The following table covers 10 crystals of space group I-43m. It shows their calculated formation energy, band gap and lattice parameter a, obtained with r2SCAN in GPAW. The mean atomic mass is not a calculated result. It follows directly from the formula of each crystal.

| crystal | formation energy (eV/atom) | mean atomic mass (u) | band gap (eV) | a (Å) |
|---|---|---|---|---|
| Na3TaS4 | -1.34 | 47 | 2.5 | 7.156 |
| Cu3SbS4 | 0.22 | 55 | 0.5 | 6.602 |
| K3SbS4 | -1.09 | 46 | 2.7 | 7.731 |
| Na3NbS4 | -1.32 | 36 | 2.1 | 7.145 |
| VCu3Se4 | -0.07 | 70 | 0.0 | 6.613 |
| TaTl3S4 | -0.83 | 115 | 2.8 | 7.735 |
| TaTl3Se4 | -0.71 | 139 | 2.5 | 7.965 |
| VAg3Se4 | -0.25 | 86 | 0.2 | 6.983 |
| Na3VSe4 | -1.09 | 54 | 0.9 | 7.342 |
| VTl3Se4 | -0.66 | 122 | 1.8 | 7.808 |

The band gap and the lattice parameter a tend to move together. A crystal with a larger band gap usually has a larger lattice parameter a as well. Not every pair fits. Compare Na3TaS4 (band gap 2.5 eV, lattice parameter a 7.156 Å) with VTl3Se4 (band gap 1.8 eV, lattice parameter a 7.808 Å). The band gap is larger for Na3TaS4, and yet the lattice parameter a is smaller. For the lattice parameter a, a mean of 7.836 Å holds for the 3 crystals that contain thallium, and a mean of 7.082 Å for the others.